The following 10 crystals of the CsCl type are listed with their lattice parameter a, maximum zone-centre phonon frequency without LO shift, density and formation energy, as calculated in UPET 0.3.1 with PET-MAD-S 1.6.

| crystal | a (Å) | max. phonon at Γ, no LO shift (cm⁻¹) | density (g/cm³) | formation energy (eV/atom) |
|---|---|---|---|---|
| CsH | 3.82 | 426 | 3.99 | −0.2329 |
| TiV | 3.12 | 259 | 5.40 | 0.1391 |
| AlCu | 2.96 | 259 | 5.81 | −0.1847 |
| MgAg | 3.30 | 206 | 6.11 | −0.2204 |
| TiZn | 3.13 | 227 | 6.14 | −0.2301 |
| YRh | 3.42 | 151 | 8.00 | −0.9091 |
| AlRu | 2.98 | 320 | 8.03 | −0.7110 |
| NbMo | 3.23 | 205 | 9.30 | −0.0981 |
| MgAu | 3.28 | 197 | 10.43 | −0.6002 |
| GaIr | 3.02 | 170 | 15.74 | −0.4434 |

Density and maximum zone-centre phonon frequency without LO shift tend to move in opposite directions: where density is higher, maximum zone-centre phonon frequency without LO shift is mostly lower. AlRu and MgAg depart from this. The density of AlRu is higher (8.03 g/cm³ against 6.11 g/cm³), but its maximum zone-centre phonon frequency without LO shift is higher (320 cm⁻¹ against 206 cm⁻¹). GaIr has the highest density in the table (15.74 g/cm³), CsH the lowest (3.99 g/cm³). Although YRh and AlRu are nearly equal in density, at 8.00 g/cm³ and 8.03 g/cm³, their maximum zone-centre phonon frequency without LO shift differs clearly, at 151 cm⁻¹ and 320 cm⁻¹.